The minimum direct gap and effective electron mass of crystals of space group P3m1

The following table holds the minimum direct gap and effective electron mass of 9 crystals of space group P3m1. Each value was obtained from a PBE calculation in SIESTA.

```
crystal     minimum direct gap (eV)  electron mass (mₑ)
SiSn3O8                       1.527                0.34
SiC3O8                        1.954                0.75
Al5InN6                       1.521                0.39
MgCd2Se3                      1.087                0.11
Mg2Cd4SeS5                    1.600                0.17
La5LuO9                       3.848                2.22
Cd5HgTe6                      0.371                0.04
MgZn5O6                       1.147                0.19
Zn3CdSe2S2                    1.408                0.13
```

- Among these crystals, La5LuO9 reaches the largest effective electron mass. The crystal with the smallest effective electron mass is Cd5HgTe6.
- Where the effective electron mass is larger, the minimum direct gap is usually larger too.
- Al5InN6 and Mg2Cd4SeS5 form an exception. The effective electron mass of Al5InN6 (0.39 mₑ) is larger than that of Mg2Cd4SeS5 (0.17 mₑ). Even so, the minimum direct gap of Al5InN6 (1.521 eV) is smaller than that of Mg2Cd4SeS5 (1.600 eV).
- For the 4 crystals that contain oxygen, the mean effective electron mass is 0.88 mₑ. It is 0.17 mₑ for all other crystals.